**Project table of crystals that contain boron with band gap, mean nearest-neighbour distance and density**

This table holds the band gap, mean nearest-neighbour distance and density for 16 crystals that contain boron. None of it is measured: the numbers were computed with HISS, using the unnamed plane-wave code. The mean atomic mass column is taken from the formula, not from any of the runs.

\begin{tabular}{lrrrrr}
\hline
crystal & structure & band gap (eV) & mean nearest-neighbour distance (Å) & density (g/cm³) & mean atomic mass (u) \\
\hline
BN & wurtzite & 7.28 & 1.55 & 3.575 & 12.41 \\
B2AsN & P-4m2 & 1.22 & 1.76 & 4.936 & 27.64 \\
In3BN4 & P-43m & 1.65 & 1.83 & 7.035 & 51.41 \\
Co4BC & Fdd2 & 0.00 & 1.87 & 8.216 & 43.09 \\
BP & wurtzite & 1.97 & 1.95 & 3.027 & 20.89 \\
B4AsP3 & Cm & 1.96 & 1.96 & 3.674 & 26.39 \\
B2AsP & P-4m2 & 2.15 & 1.99 & 4.271 & 31.88 \\
B4As3P & Cm & 2.02 & 2.00 & 4.814 & 37.37 \\
AlB3As2P2 & Fmm2 & 1.62 & 2.05 & 3.890 & 33.90 \\
MoB & I4\_1/amd & 0.00 & 2.07 & 8.838 & 53.38 \\
WB & I4\_1/amd & 0.00 & 2.09 & 15.913 & 97.33 \\
Al3BAs2P2 & Fmm2 & 1.90 & 2.17 & 3.335 & 37.94 \\
Nb3B2 & P4/mbm & 0.00 & 2.22 & 7.993 & 60.07 \\
Hf3Nb3B4 & Amm2 & 0.00 & 2.25 & 10.564 & 85.74 \\
Hf5NbB4 & P4/m & 0.00 & 2.27 & 11.974 & 102.86 \\
AlGaBSb3 & Imm2 & 0.80 & 2.49 & 5.290 & 78.80 \\
\hline
\end{tabular}

The highest density belongs to WB, with 15.913 g/cm³, and the lowest density to BP, with 3.027 g/cm³. On the whole, the mean atomic mass goes up as the density goes up. Expect some exceptions.

Take B2AsN (density 4.936 g/cm³, mean atomic mass 27.64 u) and Al3BAs2P2 (density 3.335 g/cm³, mean atomic mass 37.94 u). The first has the higher density, but its mean atomic mass is lower, which goes against the trend. For Al3BAs2P2 the atoms are heavier than for B2AsN, yet Al3BAs2P2 is less dense. The reason is that they take up more room, 18.893 Å³ per atom compared with 9.297 Å³, and density is mean atomic mass over volume per atom. If we take only the 6 crystals that contain phosphorus, the density averages 3.835 g/cm³. Over the remaining crystals it averages 8.433 g/cm³.